### Results on shear modulus, elastic constant C44 and elastic constant C33 for crystals that contain cobalt

For 8 crystals that contain cobalt, the shear modulus, elastic constant C44 and elastic constant C33 have been calculated with MACE-MPA-0, using MACE 0.3.16. The results are collected in the table below. The mean atomic mass listed in the table is not a result of the calculations but follows directly from the chemical formula.

```
crystal      structure  mean atomic mass (u)  shear modulus (GPa)  C44 (GPa)  C33 (GPa)
MnFe2Co          P-6m2                    56                67.06         52     313.19
TiNbCo6         P4/mmm                    62                97.73        136     273.82
Co3Ni4Pd8Pt        R3m                    91                69.85         60     312.29
TiGaCo2         P4/mmm                    59                73.84         97     223.56
Ti2CoNiO6           R3                    31                72.37         65     260.43
Co6PtRuC2       P4/mmm                    67               107.18         84     430.75
Al2CoB6           R-3m                    20                57.99         20     313.33
Co3Cu            P-6m2                    60                76.08         60     333.53
```

On the whole, shear modulus and elastic constant C44 move in the same direction across the table, although individual crystals depart from this. One departure from the trend concerns Co3Cu and Ti2CoNiO6. With a shear modulus of 76.08 GPa, Co3Cu lies above Ti2CoNiO6 at 72.37 GPa, but its elastic constant C44, 60 GPa, is lower than that of Ti2CoNiO6, 65 GPa. Of the crystals in the table, Co6PtRuC2 has the highest shear modulus, at 107.18 GPa, and Al2CoB6 the lowest, at 57.99 GPa.